12 crystals that contain arsenic. Columns: band gaps. Values calculated with rev-vdW-DF2, run in CP2K 2026.2. Input structures: relaxed with PBE. Mean atomic mass is not a calculated result. It follows from the formula. Whether every crystal listed here can be synthesized is not settled by calculations of this kind, and some are known only on paper.

```json
[
  {"crystal": "Y3ZnTlAs3P", "structure": "R3m", "mean atomic mass (u)": 88.02, "band gap (eV)": 0.923},
  {"crystal": "Y3ZnTlAsP3", "structure": "R3m", "mean atomic mass (u)": 78.26, "band gap (eV)": 0.920},
  {"crystal": "Y3ZnTlAs2P2", "structure": "Cmm2", "mean atomic mass (u)": 83.14, "band gap (eV)": 0.897},
  {"crystal": "RuAs2", "structure": "Pnnm", "mean atomic mass (u)": 83.64, "band gap (eV)": 0.459},
  {"crystal": "Cs6InAs3", "structure": "P2_1/m", "mean atomic mass (u)": 113.70, "band gap (eV)": 0.409},
  {"crystal": "AlInAs2", "structure": "Ima2", "mean atomic mass (u)": 72.91, "band gap (eV)": 0.406},
  {"crystal": "Ga3As2P", "structure": "Cm", "mean atomic mass (u)": 65.00, "band gap (eV)": 0.403},
  {"crystal": "CdPb2As2", "structure": "Cmc2_1", "mean atomic mass (u)": 135.33, "band gap (eV)": 0.403},
  {"crystal": "K2PbAs2", "structure": "Ibam", "mean atomic mass (u)": 87.05, "band gap (eV)": 0.393},
  {"crystal": "K2TiAs2", "structure": "Ibam", "mean atomic mass (u)": 55.18, "band gap (eV)": 0.312},
  {"crystal": "AlInAs2", "structure": "R3m", "mean atomic mass (u)": 72.91, "band gap (eV)": 0.295},
  {"crystal": "In5As3P2", "structure": "R3m", "mean atomic mass (u)": 86.08, "band gap (eV)": 0.000}
]
```

The largest band gap belongs to Y3ZnTlAs3P (0.923 eV) and the smallest to In5As3P2 (0.000 eV). Band gap versus mean atomic mass: no discernible pattern.